**Calculated mean nearest-neighbour distance, Young's modulus, effective electron mass and formation energy of crystals of three elements**

The table lists mean nearest-neighbour distance, Young's modulus, effective electron mass and formation energy for 7 crystals of three elements, calculated with LDA in SIESTA 5.4.2.

| crystal | mean nearest-neighbour distance (Å) | Young's modulus (GPa) | electron mass (mₑ) | formation energy (eV/atom) |
|---|---|---|---|---|
| TaFeSb (half-Heusler) | 2.534 | 260 | 0.32 | -0.326 |
| CaMg2Bi2 (P-3m1) | 2.965 | 66 | 0.05 | -0.623 |
| BeCd2Se3 (P3m1) | 2.404 | 50 | 0.10 | -0.452 |
| TaAu3S4 (P-43m) | 2.396 | 48 | 0.25 | -0.340 |
| Ba3SrCl8 (Pm-3m) | 3.011 | 39 | 0.44 | -2.959 |
| Mg3Te2Se (I-4m2) | 2.681 | 36 | 0.18 | -0.958 |
| Mg4AsCl5 (P-62m) | 2.483 | 27 | 0.29 | -1.717 |

Sorting by Young's modulus roughly sorts by formation energy too: the higher the Young's modulus, the higher the formation energy, on the whole. Not every pair follows the rule. The Young's modulus of CaMg2Bi2 is higher than that of TaAu3S4, 66 GPa against 48 GPa, yet its formation energy, -0.623 eV/atom, is lower than that of TaAu3S4, -0.340 eV/atom. The Young's modulus ranges from 27 GPa for Mg4AsCl5 to 260 GPa for TaFeSb.